The values of density and volume per atom in the table come from SevenNet-0 calculations in SevenNet 0.13.0 on 8 crystals of four elements.

```json
[
  {"crystal": "Cu2HgGeTe4 (I-42m)", "density (g/cm³)": 6.4, "volume per atom (Å³)": 29.551},
  {"crystal": "KCrAs2O7 (C2)", "density (g/cm³)": 2.9, "volume per atom (Å³)": 18.393},
  {"crystal": "Ba2YBiO6 (P4/mmm)", "density (g/cm³)": 6.6, "volume per atom (Å³)": 16.770},
  {"crystal": "BaSrSnO4 (Cmc2_1)", "density (g/cm³)": 5.9, "volume per atom (Å³)": 16.304},
  {"crystal": "SrCaZr2O6 (I-42m)", "density (g/cm³)": 4.8, "volume per atom (Å³)": 13.969},
  {"crystal": "HfTiPb2O6 (Amm2)", "density (g/cm³)": 8.8, "volume per atom (Å³)": 13.945},
  {"crystal": "CdCu2SnO4 (I4mm)", "density (g/cm³)": 7.0, "volume per atom (Å³)": 12.604},
  {"crystal": "B8AsP3N4 (R3m)", "density (g/cm³)": 3.6, "volume per atom (Å³)": 8.901}
]
```

The volume per atom reaches its maximum for Cu2HgGeTe4 (29.551 Å³) and its minimum for B8AsP3N4 (8.901 Å³). Sorting by the density leaves the volume per atom without any clear pattern. The density in g/cm³ is 1.6605 times the mean atomic mass in u divided by the volume per atom in Å³.